The table below lists the density of states near the Fermi level and maximum atomic spin moment of 7 point defects in crystals that contain niobium, all of which I calculated with PBEsol in SIESTA. The structures used here had been relaxed beforehand with r2SCAN, not with the method of the calculations themselves.

| crystal | crystal structure | defect | DOS within 0.4 eV of the Fermi level (states/eV per atom) | max. spin moment of an atom (μB) |
|---|---|---|---|---|
| NbAlCo2 | Heusler | Co-on-Nb antisite, cell of 32 atoms | 0.709 | 1.617 |
| TiNbRu2O8 | Cmmm | H interstitial, cell of 25 atoms | 0.512 | 0.688 |
| TaNbV2O8 | Cmm2 | Nb-on-V antisite (site 2 of 2), cell of 24 atoms | 0.387 | 2.063 |
| NbV3O8 | Cmmm | O interstitial, cell of 25 atoms | 0.362 | 1.448 |
| Nb4VSe8 | P6_3/mmc | I-doped, cell of 26 atoms | 0.356 | 2.033 |
| NbCrO4 | I-4m2 | 5% N | 0.273 | 2.606 |
| Ba2NbFeO6 | P4/mmm | 16.7% Cl | 0.257 | 3.413 |

The maximum atomic spin moment ranges from 0.688 μB for the H interstitial in TiNbRu2O8 to 3.413 μB for Ba2NbFeO6 with 16.7% Cl. On the whole, the maximum atomic spin moment is smaller where the density of states near the Fermi level is higher. Compare the Co-on-Nb antisite in NbAlCo2 and the H interstitial in TiNbRu2O8. Although the density of states near the Fermi level of the Co-on-Nb antisite in NbAlCo2 (0.709 states/eV per atom) is higher than that of the H interstitial in TiNbRu2O8 (0.512 states/eV per atom), the maximum atomic spin moment of the Co-on-Nb antisite in NbAlCo2 (1.617 μB) is larger than that of the H interstitial in TiNbRu2O8 (0.688 μB).